The table below holds the maximum zone-centre phonon frequency without LO shift and mean nearest-neighbour distance for 14 crystals of space group R3m. All values are computed with SevenNet-l3i5 in SevenNet 0.13.0.

| crystal | max. phonon at Γ, no LO shift (cm⁻¹) | mean nearest-neighbour distance (Å) |
|---|---|---|
| Zr2VMo2N5 | 753.0 | 2.156 |
| TiTa3NbC5 | 642.3 | 2.221 |
| CaMg2HgS4 | 321.1 | 2.703 |
| TiZnSeC | 775.4 | 2.130 |
| RuWN | 701.1 | 2.129 |
| ZnAl2Ga2Pt | 262.8 | 2.553 |
| Si4PbC5 | 874.3 | 1.931 |
| Mg2Zn5SeS6 | 377.7 | 2.385 |
| RbS3Cl | 443.5 | 2.529 |
| ZrSnTe3 | 178.9 | 2.817 |
| Cs2RhI3Cl3 | 288.2 | 2.809 |
| Cd2Sn2C3 | 544.0 | 2.233 |
| V4SeS7 | 385.6 | 2.316 |
| YAlGa2N4 | 686.7 | 2.152 |

The maximum zone-centre phonon frequency without LO shift ranges from 178.9 cm⁻¹ for ZrSnTe3 up to 874.3 cm⁻¹ for Si4PbC5. The mean nearest-neighbour distance and the maximum zone-centre phonon frequency without LO shift tend to run against each other: where the mean nearest-neighbour distance is larger, the maximum zone-centre phonon frequency without LO shift is mostly lower. This does not hold for Zr2VMo2N5 and RuWN: Zr2VMo2N5 has the larger mean nearest-neighbour distance of the two, 2.156 Å against 2.129 Å, and still the higher maximum zone-centre phonon frequency without LO shift, 753.0 cm⁻¹ against 701.1 cm⁻¹. The 4 crystals that contain carbon have a mean maximum zone-centre phonon frequency without LO shift of 709.0 cm⁻¹, the others one of 439.9 cm⁻¹.